Table: band gaps for crystals that contain barium

Runs with PBEsol in the unnamed plane-wave code give the band gaps of 10 crystals that contain barium shown below. Mean atomic masses come from the chemical formulas, not from the calculations.

```
crystal             structure  mean atomic mass (u)  band gap (eV)
Ba3PtC                  Pm-3m                123.82           0.00
BaRuO3       cubic perovskite                 57.28           0.00
Ba3ZnN2O               P4/mmm                 74.48           0.33
BaCu2S2                  Pnma                 65.71           0.96
BaS                    P4/nmm                 84.70           1.59
BaSr3Ti4O12            P4/mmm                 39.18           1.83
BaSrTi2O6                Amm2                 41.67           1.86
BaCeO3                   R-3c                 65.09           2.25
BaHCl                  P4/nmm                 57.93           3.02
BaFI                   P4/nmm                 94.41           3.85
```

The mean atomic mass and the band gap show no clear relation here. Compare BaRuO3 and BaHCl. Their mean atomic masses nearly match at 57.28 u and 57.93 u, while their band gaps stand clearly apart at 0.00 eV and 3.02 eV.